Computed density of states near the Fermi level and work function of films that contain silicon

The table lists 7 films that contain silicon. For each, the density of states near the Fermi level and work function come from HSE06 calculations run in VASP 6.6.1. The crystal structures had been relaxed with r2SCAN before these calculations.

| crystal | crystal structure | film | DOS within 0.2 eV of the Fermi level (states/eV per atom) | work function (eV) |
|---|---|---|---|---|
| Ni2Si(111) | antifluorite | 9.1 Å | 0.26 | 4.765 |
| NiSi(001) | Pnma | 8.3 Å | 0.30 | 4.529 |
| ZrTiSi4(010) | P-1 | 15.1 Å | 0.24 | 3.781 |
| ScAuSi(11-20) | P-6m2 | 4.2 Å | 0.51 | 4.340 |
| Si7C(100) | C2/m | 11.2 Å | 0.26 | 4.507 |
| BaSi2(11-20) | CdI2 type | 10.1 Å | 0.19 | 2.998 |
| CaSi2(11-20) | R-3m | 7.7 Å | 0.17 | 3.525 |

In most cases, the crystal with the larger work function also has the higher density of states near the Fermi level. Compare Ni2Si(111) with ScAuSi(11-20): work function 4.765 eV against 4.340 eV, density of states near the Fermi level 0.26 states/eV per atom against 0.51 states/eV per atom. The work function of Ni2Si(111) is larger, and still its density of states near the Fermi level is lower.